Crystals of space group R3m that contain selenium: mean nearest-neighbour distance, lattice parameter c and band gap

For 8 crystals of space group R3m that contain selenium, the mean nearest-neighbour distance, lattice parameter c and band gap were calculated with optB88-vdW using VASP, and the results are collected in the following table.

```
crystal   mean nearest-neighbour distance (Å)    c (Å)  band gap (eV)
ZnInAsSe                                 2.52  20.5895            0.0
ZnTlAsSe                                 2.55  20.8739            0.0
ZnBiAsSe                                 2.58  24.9497            0.2
AlCuSe2                                  2.39  19.3103            0.0
Ga2TeSe                                  2.53  24.7094            0.3
ScZnAsSe                                 2.51  20.8185            1.3
Al2TeSe                                  2.57  25.3039            1.1
CoPtSeO                                  2.08  20.0566            0.0
```

In general, the mean nearest-neighbour distance is larger where the lattice parameter c is larger, with some exceptions. Not every pair follows this rule. With 24.7094 Å against 20.8739 Å, Ga2TeSe has a larger lattice parameter c than ZnTlAsSe, but its mean nearest-neighbour distance is smaller: 2.53 Å compared with 2.55 Å. Of all the entries, AlCuSe2 shows the smallest lattice parameter c and Al2TeSe the largest, with values of 19.3103 Å and 25.3039 Å respectively.